# Crystals with the fcc structure, calculated density and lattice parameter a

For 7 crystals with the fcc structure, the density and lattice parameter a were calculated with AM05, using JDFTx. The values are given in the table below.

```
crystal  density (g/cm³)  a (Å)
Ca                  1.59   5.51
Sr                  2.68   6.01
Al                  2.78   4.01
Cu                  9.33   3.56
Ag                 10.71   4.06
Pd                 12.29   3.86
Rh                 12.67   3.78
```

The highest density in the table is found for Rh (12.67 g/cm³), the lowest for Ca (1.59 g/cm³). As a rule, the crystals with the higher density are those with the smaller lattice parameter a. This does not hold for Pd and Cu. The density of Pd is higher (12.29 g/cm³ against 9.33 g/cm³), but its lattice parameter a is larger (3.86 Å against 3.56 Å).